Using VASP 6.6.1, TPSS calculations were carried out for 9 crystals of space group P3m1. The table holds their calculated volume per atom and band gap. No calculation was needed for the mean atomic mass, which followed from the formula.

| crystal | volume per atom (Å³) | band gap (eV) | mean atomic mass (u) |
|---|---|---|---|
| AlBiAsP | 28.05 | 0.000 | 85.5 |
| Ga3InAs4 | 24.75 | 0.000 | 78.0 |
| Zn2CdS3 | 21.74 | 1.573 | 56.6 |
| Ga3InP4 | 21.95 | 0.940 | 56.0 |
| NbVC | 12.56 | 0.000 | 52.0 |
| Al2GaAs2P | 22.36 | 1.341 | 50.8 |
| InBN2 | 10.65 | 0.629 | 38.4 |
| CaGaSiH | 17.00 | 0.359 | 34.7 |
| TiSiC2 | 11.75 | 0.994 | 25.0 |

Across the table, the volume per atom ranged from 10.65 Å³ for InBN2 to 28.05 Å³ for AlBiAsP. Where the mean atomic mass was higher, the volume per atom was usually larger too. An exception appeared between Zn2CdS3 and Al2GaAs2P. The mean atomic mass was 56.6 u for Zn2CdS3 and 50.8 u for Al2GaAs2P, but the volume per atom was 21.74 Å³ and 22.36 Å³, so the volume per atom of Zn2CdS3 was smaller.